**Computed maximum atomic spin moment, defect formation energy and gap between filled and empty levels across point defects in crystals that contain magnesium**

Below are 8 point defects in crystals that contain magnesium. For each, the table gives maximum atomic spin moment, defect formation energy and gap between filled and empty levels, calculated with PBEsol in VASP.

| crystal | crystal structure | defect | max. spin moment of an atom (μB) | defect formation energy (eV) | gap between filled and empty levels (eV) |
|---|---|---|---|---|---|
| MgMnTe2 | P3m1 | Mn-on-Mg antisite (site 3 of 3), cell of 36 atoms | 4.310 | 1.884 | 0.210 |
| MgS | P6_3mc | Mg vacancy (site 1 of 2), cell of 31 atoms | 0.353 | 3.164 | 0.294 |
| MgO | wurtzite | Mg vacancy, cell of 47 atoms | 0.344 | 3.537 | 0.000 |
| MgZn2CdO4 | Cm | Zn vacancy (site 1 of 2), cell of 31 atoms | 0.270 | 5.886 | 0.000 |
| Mg5ZnO6 | Cm | Mg vacancy (site 4 of 5), cell of 35 atoms | 0.173 | 8.207 | 0.000 |
| MgZnO2 | P3m1 | Mg vacancy, cell of 35 atoms | 0.241 | 8.502 | 0.000 |
| MgGa2O4 | Imma | Mg vacancy, cell of 27 atoms | 0.307 | 8.986 | 0.000 |
| MgSb2O6 | P4_2/mnm | Sb vacancy, cell of 35 atoms | 0.642 | 13.610 | 0.000 |

Gap between filled and empty levels and defect formation energy tend to move in opposite directions. Where the gap between filled and empty levels is larger, the defect formation energy is mostly lower. One exception is the Mg vacancy in MgS compared with the Mn-on-Mg antisite in MgMnTe2. The gap between filled and empty levels of the Mg vacancy in MgS is larger (0.294 eV against 0.210 eV). Its defect formation energy, 3.164 eV, is still higher than the 1.884 eV of the Mn-on-Mg antisite in MgMnTe2. Of all the crystals here, the Sb vacancy in MgSb2O6 has the highest defect formation energy. Its value is 13.610 eV. The lowest defect formation energy is that of the Mn-on-Mg antisite in MgMnTe2, 1.884 eV. For these defects, the charge is zero. Their energies are given for exchange of atoms with the pure elements.